### Computed elastic constant C12, elastic constant C33 and elastic constant C44 across crystals that contain silver

The table lists elastic constant C12, elastic constant C33 and elastic constant C44 for 15 crystals that contain silver, all calculated with PET-OMAD-S in UPET 0.3.1.

```
crystal,C12 (GPa),C33 (GPa),C44 (GPa)
BaAgSb (P6_3/mmc),29.93,47.6,24
LiIn2AgS4 (I-4),38.12,60.9,24
CaAgTeF (P4/nmm),42.47,71.4,25
Ag2Sb (R-3m),70.48,127.7,29
MgZnAg6 (P4/mmm),83.21,131.4,52
LuAg2 (I4/mmm),85.26,146.8,43
AgAuSn (R3m),78.36,150.2,11
Cu2AgAu (P4/mmm),106.03,154.6,71
InAgAu2 (P3m1),90.26,162.6,32
CuAgRu (I4mm),157.73,203.0,84
Ag9Pd5 (P3m1),117.07,223.6,37
TaNbAg2 (P4/mmm),114.80,227.1,85
AgBS2 (R3m),67.94,234.4,17
Ag2W3O9 (P-3m1),150.64,308.1,152
AgW4 (I4/m),177.69,374.5,121
```

The elastic constant C12 broadly follows the elastic constant C44: a higher elastic constant C44 usually comes with a higher elastic constant C12. CaAgTeF goes against this: its elastic constant C44 is higher than that of AgAuSn (25 GPa against 11 GPa), yet its elastic constant C12 of 42.47 GPa is lower than the 78.36 GPa of AgAuSn.